# Results for crystals of space group Cmme, density and longitudinal speed of sound

Below are the density and longitudinal speed of sound for 9 crystals of space group Cmme, calculated with PET-MAD-S 1.6 as implemented in UPET.

| crystal | density (g/cm³) | longitudinal speed of sound (km/s) |
|---|---|---|
| TiAl4Cu | 3.802 | 5.760 |
| WMoSi4 | 8.157 | 7.271 |
| SnBi2Se4 | 6.908 | 3.422 |
| NbMo | 9.282 | 4.919 |
| WSiGe | 11.091 | 5.961 |
| ZrAl4Cu | 4.219 | 5.226 |
| Al4CuW | 6.105 | 4.597 |
| VMoGe4 | 8.253 | 6.277 |
| TaWMo4 | 12.844 | 4.945 |

The density spans from 3.802 g/cm³ for TiAl4Cu up to 12.844 g/cm³ for TaWMo4. There is no obvious connection between the density and the longitudinal speed of sound across these crystals. For the 3 crystals that contain copper, the mean density is 4.709 g/cm³. The rest of the table averages 9.422 g/cm³.